## Computed density and mean nearest-neighbour distance of selected crystals of four elements

For 18 crystals of four elements, the density and mean nearest-neighbour distance were calculated in GPAW with r2SCAN. The results are tabulated here. Mean atomic mass is taken from the formula, not from the calculations.

```
crystal              density (g/cm³)  mean atomic mass (u)  mean nearest-neighbour distance (Å)
NaSb3H2O9 (P-1)                 4.50                 35.62                                1.648
MgGe2SnN4 (Cm)                  5.32                 43.04                                1.911
Na2TaNbO6 (R3)                  5.80                 41.58                                1.998
Ag6SbAsO8 (P23)                 6.70                 60.74                                2.009
TiRuBi2O6 (R-3m)                8.56                 66.29                                2.048
Ba2LaCu3O7 (Pmmm)               6.58                 55.09                                2.110
Na2SnPbO4 (P-6m2)               5.66                 54.49                                2.165
TiNb2Mo3N6 (P3m1)               8.22                 50.46                                2.172
K3Mg2CdF9 (P-3m1)               3.58                 29.95                                2.177
ZrNbSiC (R3m)                   6.17                 56.06                                2.359
TiCoSiGe (Pmn2_1)               6.42                 51.88                                2.401
Al4Co2CuPt (P1)                 7.80                 60.55                                2.414
ZrWSn2S8 (C2/m)                 4.53                 64.08                                2.481
CdCu2PbTe4 (I-42m)              6.41                119.64                                2.656
YAgTeS (Pmm2)                   5.73                 89.11                                2.672
Y2NbTe2S (P-3m1)                6.39                 93.00                                2.793
RbGeIBr2 (P4/mmm)               4.15                 88.96                                3.015
SnPb2TeSe2 (I4/mmm)             7.48                136.44                                3.073
```

In most cases, the mean atomic mass is higher where the mean nearest-neighbour distance is larger. Compare TiCoSiGe and TiRuBi2O6: mean nearest-neighbour distance 2.401 Å against 2.048 Å, mean atomic mass 51.88 u against 66.29 u. Despite the larger mean nearest-neighbour distance, TiCoSiGe has the lower mean atomic mass. Of all entries, SnPb2TeSe2 shows the largest mean nearest-neighbour distance (3.073 Å) and NaSb3H2O9 the smallest mean nearest-neighbour distance (1.648 Å).